Below are calculated values of density and volume per atom for 13 crystals of space group P3m1. All calculations used r2SCAN+D4 in the unnamed plane-wave code.

```
crystal	density (g/cm³)	volume per atom (Å³)
NaInBr4	4.589	27.59
Zn3In2S6	4.375	21.33
Mg3Zn2CdSe6	4.329	25.25
Ga3InSe4	5.137	25.85
GaIn2N3	6.722	14.06
Al2GaAs2P	3.865	21.80
MgZn4CdSe6	5.026	24.01
GaIn2Sb2As	5.607	30.50
BeCd5Te4Se2	5.612	30.56
AlGa2AsP2	4.011	20.93
Ga4Se3S	4.768	23.85
Mg5CdSe6	3.702	26.45
Zn4SeS3	4.506	20.11
```

BeCd5Te4Se2 has the largest volume per atom in the table, 30.56 Å³, and GaIn2N3 the smallest, 14.06 Å³. The data give no clear link between the density and the volume per atom.

Density is the mean atomic mass divided by the volume per atom. With mass in u and volume in Å³, multiplying by 1.6605 gives g/cm³. The density of NaInBr4, 4.589 g/cm³, is close to that of Zn4SeS3, 4.506 g/cm³. Their volumes per atom differ clearly: 27.59 Å³ against 20.11 Å³.